This entry collects maximum gap near the Fermi level, change in volume per atom and distance to the site's neighbours of 9 point defects in crystals that contain oxygen, each obtained with PBEsol in GPAW.

| crystal | crystal structure | defect | max. gap near the Fermi level (eV) | change in volume (%) | mean distance to neighbours (Å) |
|---|---|---|---|---|---|
| ZrHfO4 | P2_1/m | In-doped, cell of 24 atoms | 3.988 | 1.25 | 2.217 |
| MgZnGe2O6 | R3 | Sb-doped, cell of 40 atoms | 2.425 | 3.16 | 2.051 |
| SrTi2PbO6 | P4mm | 16.7% Cl | 1.594 | 26.95 | 2.375 |
| SiGe3O8 | C2 | 12.5% Cl | 1.477 | 20.88 | 2.527 |
| Al2O3 | R-3c | 16.7% P | 1.243 | 22.11 | 2.371 |
| Zr3GeO8 | I-42m | V-doped, cell of 24 atoms | 1.135 | -2.94 | 2.108 |
| Mg3Zn4O7 | Cm | 14.3% N | 1.131 | 0.60 | 1.995 |
| WMoO6 | P4mm | Nb-doped, cell of 32 atoms | 0.511 | 1.06 | 1.918 |
| ZnO | zinc blende | 25% Cl | 0.347 | 18.98 | 2.463 |

The changes in volume per atom span -2.94 % (V-doped Zr3GeO8) to 26.95 % (SrTi2PbO6 with 16.7% Cl). In general, the distance to the site's neighbours is larger where the change in volume per atom is larger. The tendency does not hold for SrTi2PbO6 with 16.7% Cl and SiGe3O8 with 12.5% Cl. With a larger change in volume per atom (26.95 % against 20.88 %), SrTi2PbO6 with 16.7% Cl still has a smaller distance to the site's neighbours (2.375 Å against 2.527 Å). The same deviation occurs for Al2O3 with 16.7% P and ZnO with 25% Cl. With a change in volume per atom of 22.11 % against 18.98 %, Al2O3 with 16.7% P has the larger change in volume per atom, while its distance to the site's neighbours (2.371 Å) is smaller than that of ZnO with 25% Cl (2.463 Å).